# Calculated maximum gap near the Fermi level and distance to the site's neighbours of point defects in crystals that contain gallium

The table below lists the maximum gap near the Fermi level and distance to the site's neighbours of 6 point defects in crystals that contain gallium. I calculated all values with WC in GPAW.

```
crystal   crystal structure                                                               defect  max. gap near the Fermi level (eV)  mean distance to neighbours (Å)
GaN             zinc blende                                           Ge-doped, cell of 32 atoms                               1.439                           1.9080
Ga2AsP                  R3m                                            S-doped, cell of 32 atoms                               0.552                           2.4655
Ga3AlAs4              P-42m  Ge-doped, −1.2% biaxial strain in the (001) plane, cell of 32 atoms                               0.474                           2.4978
Ga3InN4                P3m1                                                              6.25% O                               0.320                           2.0649
Ga4As3P                  Pm                                                             16.7% Ge                               0.280                           2.4340
GaAs            zinc blende                                           Si-doped, cell of 32 atoms                               0.266                           2.4106
```

Sorting the table by maximum gap near the Fermi level does not bring the distance to the site's neighbours values into any recognizable order. The largest distance to the site's neighbours in the table belongs to Ge-doped Ga3AlAs4 (2.4978 Å), the smallest to Ge-doped GaN (1.9080 Å).